## Mean nearest-neighbour distance, surface energy and ionisation energy for films with (10-10) faces

Each of the 8 films with (10-10) faces below appears with its mean nearest-neighbour distance, surface energy and ionisation energy, computed with PBEsol in the unnamed code.

```
crystal             crystal structure    film  mean nearest-neighbour distance (Å)  surface energy (J/m²)  ionisation energy (eV)
LiAgCl2(10-10)                   R-3m   5.4 Å                                 2.41                  0.213                     6.0
CrF3(10-10)                      R-3c   4.3 Å                                 1.85                  0.550                     7.0
CdTe(10-10)                    P3_121   9.1 Å                                 2.76                  0.398                     5.0
AlN(10-10)                   wurtzite  10.8 Å                                 1.84                  2.313                     5.7
Al2Ga3InSb6(10-10)               P31m  19.7 Å                                 2.65                  0.516                     4.6
AlAs(10-10)                  wurtzite  17.4 Å                                 2.43                  0.710                     5.4
Cs5RbCl6(10-10)                 P-3m1   8.4 Å                                 3.19                  0.263                     5.4
ZnSnF6(10-10)                     R-3   6.0 Å                                 1.92                  0.494                     8.7
```

On the whole, the ionisation energy runs against the mean nearest-neighbour distance, with a larger mean nearest-neighbour distance usually accompanied by a lower ionisation energy. For Cs5RbCl6(10-10) and Al2Ga3InSb6(10-10), the tendency is reversed. Although Cs5RbCl6(10-10) has the larger mean nearest-neighbour distance (3.19 Å against 2.65 Å), its ionisation energy of 5.4 eV is higher than that of Al2Ga3InSb6(10-10), 4.6 eV. An exception of the same kind is ZnSnF6(10-10) compared with AlN(10-10). Here ZnSnF6(10-10) has the larger mean nearest-neighbour distance (1.92 Å against 1.84 Å for AlN(10-10)), and its ionisation energy is nevertheless higher (8.7 eV against 5.7 eV).